Overview of volume per atom and density for crystals that contain titanium

Here we collect 16 crystals that contain titanium and their volume per atom and density. Every value was calculated with LAK, using VASP 6.6.1.

<table>
<tr><th>crystal</th><th>volume per atom (Å³)</th><th>density (g/cm³)</th></tr>
<tr><td>TiO2 (I4_1/amd)</td><td>11.74</td><td>3.8</td></tr>
<tr><td>TiCrSiC3 (P3m1)</td><td>11.91</td><td>3.8</td></tr>
<tr><td>TiSi3O8 (C2/m)</td><td>8.52</td><td>4.2</td></tr>
<tr><td>TiB2 (P6/mmm)</td><td>8.66</td><td>4.4</td></tr>
<tr><td>Ti4AlGaC2 (P-6m2)</td><td>14.08</td><td>4.6</td></tr>
<tr><td>SrTiO3 (P4mm)</td><td>12.26</td><td>5.0</td></tr>
<tr><td>Ti2AlMo (Heusler)</td><td>16.48</td><td>5.5</td></tr>
<tr><td>Ba2ZrTiO6 (Amm2)</td><td>14.45</td><td>5.9</td></tr>
<tr><td>CaTi2PbO6 (P4/mmm)</td><td>12.11</td><td>6.0</td></tr>
<tr><td>HfTiSn2O6 (Amm2)</td><td>13.89</td><td>6.7</td></tr>
<tr><td>HfTiO4 (Pmmm)</td><td>11.69</td><td>6.9</td></tr>
<tr><td>HfTiC2 (R-3m)</td><td>11.54</td><td>9.0</td></tr>
<tr><td>TiTaNbN3 (P3m1)</td><td>10.72</td><td>9.4</td></tr>
<tr><td>TiPtGe (half-Heusler)</td><td>18.00</td><td>9.7</td></tr>
<tr><td>HfTiN2 (P4/mmm)</td><td>10.88</td><td>9.7</td></tr>
<tr><td>TiTa3C4 (Cmmm)</td><td>11.12</td><td>11.9</td></tr>
</table>

Of all crystals in the table, TiPtGe has the largest volume per atom (18.00 Å³) and TiSi3O8 the smallest volume per atom (8.52 Å³). The volume per atom and the density show no obvious trend against each other in this set. For reference, density equals mean atomic mass over volume per atom. If the mass is in u and the volume in Å³, a factor of 1.6605 converts the result to g/cm³. TiO2 and HfTiC2 are a good example that a similar volume per atom does not mean a similar density: 11.74 Å³ and 11.54 Å³, but 3.8 g/cm³ and 9.0 g/cm³.